### The mean nearest-neighbour distance and surface energy of films that contain nickel

Below are 8 films that contain nickel. For each, the mean nearest-neighbour distance and surface energy were calculated. The calculations used MACE-MPA-0 in MACE 0.3.16.

```json
[
  {"crystal": "NiPdSn4(101)", "crystal structure": "P4/mmm", "film": "7.3 Å", "mean nearest-neighbour distance (Å)": 2.720, "surface energy (J/m²)": 0.5},
  {"crystal": "SrTiNi2Sb2(11-20)", "crystal structure": "R3m", "film": "4.3 Å", "mean nearest-neighbour distance (Å)": 2.477, "surface energy (J/m²)": 1.0},
  {"crystal": "Al4NiCu2(11-20)", "crystal structure": "R3m", "film": "5.5 Å", "mean nearest-neighbour distance (Å)": 2.517, "surface energy (J/m²)": 1.1},
  {"crystal": "Ni2Ge(100)", "crystal structure": "Pnma", "film": "5.2 Å", "mean nearest-neighbour distance (Å)": 2.372, "surface energy (J/m²)": 1.3},
  {"crystal": "Ti2Ni(111)", "crystal structure": "antifluorite", "film": "10.1 Å", "mean nearest-neighbour distance (Å)": 2.504, "surface energy (J/m²)": 1.4},
  {"crystal": "Al2CoNi(110)", "crystal structure": "P4/mmm", "film": "8.0 Å", "mean nearest-neighbour distance (Å)": 2.434, "surface energy (J/m²)": 1.8},
  {"crystal": "TiNiSi(100)", "crystal structure": "Pnma", "film": "9.2 Å", "mean nearest-neighbour distance (Å)": 2.366, "surface energy (J/m²)": 2.6},
  {"crystal": "Fe4Ni(100)", "crystal structure": "C2/m", "film": "11.6 Å", "mean nearest-neighbour distance (Å)": 2.430, "surface energy (J/m²)": 2.8}
]
```

NiPdSn4(101) has the largest mean nearest-neighbour distance in the table, at 2.720 Å. TiNiSi(100) has the smallest, at 2.366 Å. In most pairs of crystals, the one with the higher surface energy has the smaller mean nearest-neighbour distance. Al2CoNi(110) is an exception. Its surface energy is higher than that of Ni2Ge(100), 1.8 J/m² against 1.3 J/m². Yet its mean nearest-neighbour distance is larger, 2.434 Å against 2.372 Å.